This entry covers 7 crystals of the Cu3Au type. Their degree of spin polarisation near the Fermi level, net spin moment per atom and density of states near the Fermi level were calculated with PBE, using FLEUR. The crystal structures had been relaxed with LDA before these calculations. The column of mean atomic mass comes from the formula, not from the calculations.

```
crystal  degree of spin polarisation (%)  net moment per atom (μB)  mean atomic mass (u)  DOS within 0.2 eV of the Fermi level (states/eV per atom)
Ce3In                                 32                     0.499                133.80                                                        3.0
Ce3Sn                                 32                     0.519                134.77                                                        2.8
MnNi3                                 15                     1.095                 57.75                                                        1.1
MnPd3                                  2                     1.093                 93.55                                                        1.0
MnPt3                                 31                     1.043                160.04                                                        0.8
FeNi3                                 58                     1.172                 57.98                                                        0.7
MnZn3                                  5                     0.486                 62.77                                                        0.5
```

Knowing the density of states near the Fermi level of a crystal in this table says little about its degree of spin polarisation near the Fermi level. Split the table into the 4 crystals that contain manganese and the rest. The mean degree of spin polarisation near the Fermi level is 13 % for the first group and 41 % for the second. The degree of spin polarisation near the Fermi level ranges from 2 % for MnPd3 to 58 % for FeNi3. Along MnNi3 15 %, MnPd3 2 %, MnPt3 31 %, only one element changes, each time to the next one down its group. The degree of spin polarisation near the Fermi level goes up at some steps and down at others.